Calculations with PBE in VASP gave the band gap, mean nearest-neighbour distance and formation energy of the 10 crystals of space group C2/m that contain bromine listed here.

\begin{tabular}{lrrr}
\hline
crystal & band gap (eV) & mean nearest-neighbour distance (Å) & formation energy (eV/atom) \\
\hline
Li6Br3N & 2.355 & 2.12 & -1.137 \\
V2PtP2Br2 & 0.000 & 2.41 & -0.608 \\
Bi4PBrO4 & 0.419 & 2.42 & -0.892 \\
Li12IBr2Cl9 & 4.458 & 2.58 & -1.740 \\
Li12I2BrCl9 & 3.869 & 2.62 & -1.702 \\
RbAuBr3 & 0.714 & 2.68 & -0.955 \\
Li2AgBr3 & 2.569 & 2.78 & -1.193 \\
Ag2IBr & 0.780 & 2.90 & -0.332 \\
NaAg4Br5 & 1.085 & 2.91 & -0.637 \\
GePbBr4 & 2.193 & 3.03 & -0.717 \\
\hline
\end{tabular}

Ag2IBr showed the highest formation energy in the table (−0.332 eV/atom), while the lowest formation energy, −1.740 eV/atom, was found for Li12IBr2Cl9. The crystals with the higher formation energy generally had the smaller band gap. Compared with Bi4PBrO4, Ag2IBr had a higher formation energy, −0.332 eV/atom against −0.892 eV/atom, but a larger band gap, 0.780 eV against 0.419 eV, contrary to the tendency. Averaged over the 4 crystals that contain lithium, the formation energy was −1.443 eV/atom, and over the rest −0.690 eV/atom.